Strontium-doped crystals: change in volume per atom, maximum gap near the Fermi level, distance to the site's neighbours and substitution energy

This table holds calculated change in volume per atom, maximum gap near the Fermi level, distance to the site's neighbours and substitution energy for 7 strontium-doped crystals. The method was PBEsol, and the program was the unnamed code.

```
crystal   crystal structure                      defect  change in volume (%)  max. gap near the Fermi level (eV)  mean distance to neighbours (Å)  substitution energy (eV)
LaScO3                 Pnma  Sr-doped, cell of 40 atoms                 0.149                                4.01                            2.678                       3.7
LaN3O6                  R3m  Sr-doped, cell of 50 atoms                 0.749                                2.13                            2.647                       2.4
BaYAgTe3               Cmcm  Sr-doped, cell of 36 atoms                -0.734                                0.58                            3.580                       0.4
Ba2ZrO4              I4/mmm  Sr-doped, cell of 35 atoms                -0.826                                3.02                            2.807                       0.1
Ba2MgAs2             Cmc2_1  Sr-doped, cell of 30 atoms                -0.916                                0.83                            3.249                      -0.1
Ba3MoO6                C2/m  Sr-doped, cell of 40 atoms                -1.644                                2.02                            2.454                      -0.7
PaNa3F8              I4/mmm  Sr-doped, cell of 24 atoms                 4.852                                5.00                            2.440                      -1.9
```

Sr-doped PaNa3F8 has the largest maximum gap near the Fermi level in the table, 5.00 eV. The smallest belongs to Sr-doped BaYAgTe3, with 0.58 eV. Broadly, distance to the site's neighbours falls as maximum gap near the Fermi level rises. The tendency fails for Sr-doped LaScO3 and Sr-doped Ba3MoO6: maximum gap near the Fermi level 4.01 eV against 2.02 eV, distance to the site's neighbours 2.678 Å against 2.454 Å. The crystal with the larger maximum gap near the Fermi level, Sr-doped LaScO3, has the larger distance to the site's neighbours.